The table below gives the Fermi velocities of 10 crystals of two elements, calculated with revPBE in ABINIT 10.8.3. The geometries were taken from an earlier relaxation with PBEsol. The column of mean atomic mass follows directly from each formula rather than from the calculations.

| crystal | structure | mean atomic mass (u) | mean Fermi velocity (×10⁵ m/s) |
|---|---|---|---|
| TiN | rock salt | 30.94 | 7.2 |
| NbP | WC type | 61.94 | 3.1 |
| MoP | WC type | 63.46 | 6.3 |
| HfN | rock salt | 96.25 | 11.0 |
| WN | wurtzite | 98.92 | 4.0 |
| TlH | rock salt | 102.69 | 11.3 |
| WP | WC type | 107.41 | 6.8 |
| AlW2 | Fmmm | 131.55 | 5.6 |
| TiW2 | Fmmm | 138.52 | 4.6 |
| PdIr | R-3m | 149.32 | 4.1 |

Within this set of crystals, the mean atomic mass cannot be read off from the Fermi velocity. Of the crystals listed, TlH has the highest Fermi velocity (11.3 ×10⁵ m/s) and NbP the lowest Fermi velocity (3.1 ×10⁵ m/s).